### Computed minimum direct gap, mean nearest-neighbour distance, energy above the bulk and electron affinity for sheets that contain selenium

Here are minimum direct gap, mean nearest-neighbour distance, energy above the bulk and electron affinity of 14 sheets that contain selenium. Every number comes from a rev-vdW-DF2 calculation in Quantum ESPRESSO.

| crystal | form | minimum direct gap (eV) | mean nearest-neighbour distance (Å) | energy above the bulk (J/m²) | electron affinity (eV) |
|---|---|---|---|---|---|
| MoSe2 | 5 layers | 1.44 | 2.5366 | 0.4 | 4.3 |
| ZrSn2Se6 | 2 layers | 0.59 | 2.7141 | 0.3 | 5.8 |
| Hf3Se5S | single layer | 1.53 | 2.6187 | 0.3 | 5.1 |
| As2Se3 | 2 layers | 0.79 | 2.5394 | 0.4 | 4.7 |
| WMoSe4 | single layer | 1.50 | 2.5377 | 0.4 | 3.9 |
| GaSe | 2 layers | 1.44 | 2.4648 | 0.3 | 4.3 |
| PtSe2 | single layer | 1.50 | 2.5209 | 0.4 | 4.6 |
| WSe2 | 4 layers | 1.54 | 2.5435 | 0.4 | 4.0 |
| Sc2Ge2Se5 | single layer | 1.01 | 2.7171 | 0.3 | 5.1 |
| PtSeS | 2 layers | 1.00 | 2.4407 | 0.4 | 4.9 |
| GeSn2Se6 | single layer | 0.79 | 2.6221 | 0.3 | 5.6 |
| Sn2SeS3 | single layer | 0.98 | 2.6103 | 0.3 | 5.5 |
| AgBiP2Se6 | 2 layers | 1.34 | 2.3498 | 0.3 | 4.4 |
| Bi2Se3 | 3 layers | 0.40 | 2.9159 | 0.3 | 5.4 |

As electron affinity goes up, minimum direct gap mostly goes down: entries with a larger electron affinity usually show a smaller minimum direct gap. Hf3Se5S and AgBiP2Se6 do not fit the tendency. The electron affinity of Hf3Se5S is larger (5.1 eV against 4.4 eV), while its minimum direct gap is larger (1.53 eV against 1.34 eV). 3 of the crystals contain tin. Their mean electron affinity is 5.6 eV, compared with 4.6 eV for the rest. The electron affinity of ZrSn2Se6 is the largest in the set (5.8 eV), and that of WMoSe4 is the smallest (3.9 eV).